### Maximum shift of a host atom, defect formation energy and outward shift of the neighbours of silicon vacancies in crystals that contain tin

The data set covers 18 silicon vacancies in crystals that contain tin. For each of them it gives the maximum shift of a host atom, defect formation energy and outward shift of the neighbours, calculated with MACE-MPA-0 using MACE.

```
crystal     crystal structure                                                                                         defect  max. shift of a host atom (Å)  defect formation energy (eV)  mean outward shift of neighbours (Å)
SiGe4SnPb2               Amm2                                                                   Si vacancy, cell of 31 atoms                           1.28                           0.7                                 −0.71
Si5Ge3Sn6                  Cm                                           Si vacancy (next to 1 Ge and 3 Si), cell of 27 atoms                           2.13                           1.2                                 −0.53
Si3Ge3Sn2                P3m1                                                     Si vacancy (site 1 of 3), cell of 31 atoms                           1.62                           1.9                                 −0.50
Si4Ge7Sn                 P3m1                                                     Si vacancy (site 3 of 4), cell of 47 atoms                           1.97                           1.5                                 −0.49
SiGe3Sn2                 P3m1                                                    Si vacancy (next to 4 Sn), cell of 35 atoms                           0.58                           1.0                                 −0.36
Si14GeSn                P-42m                                                     Si vacancy (site 5 of 5), cell of 31 atoms                           0.35                           2.2                                 −0.32
Si3Ge2SnN8                 Pm                                                     Si vacancy (site 1 of 3), cell of 27 atoms                           1.61                           7.0                                 −0.32
Si2Sn                    P3m1                                           Si vacancy (next to 1 Si and 3 Sn), cell of 23 atoms                           0.34                           1.1                                 −0.30
Si2GeSn                  Pmm2  Si vacancy (next to 2 Ge and 2 Si), +1.5% biaxial strain in the (001) plane, cell of 31 atoms                           0.39                           1.8                                 −0.28
Si5Sn3                   Amm2                                                     Si vacancy (site 1 of 4), cell of 31 atoms                           0.48                           1.2                                 −0.26
Si4Ge3Sn                 P3m1                                                    Si vacancy (next to 4 Ge), cell of 31 atoms                           0.30                           1.9                                 −0.25
Si3Sn                   P-4m2                                           Si vacancy (next to 2 Si and 2 Sn), cell of 31 atoms                           0.46                           1.4                                 −0.22
Mg2SiSnN4                 I-4                                                                   Si vacancy, cell of 39 atoms                           0.14                          11.3                                  0.12
Si3SnO8                  C2/m                                                     Si vacancy (site 2 of 2), cell of 47 atoms                           0.18                          11.9                                  0.15
Si2GeSnO8                C2/m                                                                   Si vacancy, cell of 35 atoms                           0.35                          12.7                                  0.19
SnSiO4                   Cmmm                          Si vacancy, +1.5% biaxial strain in the (010) plane, cell of 23 atoms                           0.39                          12.5                                  0.24
Si4SnC5                  P3m1                                                     Si vacancy (site 1 of 4), cell of 29 atoms                           0.37                           5.4                                  0.33
SiSn3C4                 P-43m                                                                   Si vacancy, cell of 31 atoms                           0.38                           5.6                                  0.38
```

The largest maximum shift of a host atom in the table belongs to the Si vacancy in Si5Ge3Sn6, at 2.13 Å, and the smallest to the Si vacancy in Mg2SiSnN4, at 0.14 Å. As a tendency, maximum shift of a host atom drops as outward shift of the neighbours grows. Entries with a larger outward shift of the neighbours generally show a smaller maximum shift of a host atom. For the Si vacancy in Si3Sn and the Si vacancy in Si14GeSn the tendency is reversed: outward shift of the neighbours −0.22 Å against −0.32 Å, maximum shift of a host atom 0.46 Å against 0.35 Å, so the Si vacancy in Si3Sn has the larger outward shift of the neighbours but the larger maximum shift of a host atom. Of the entries, 10 contain germanium. Their mean maximum shift of a host atom is 1.06 Å, while the remaining crystals average 0.34 Å. Each defect is neutral, with its energy given for atoms exchanged with the pure elements.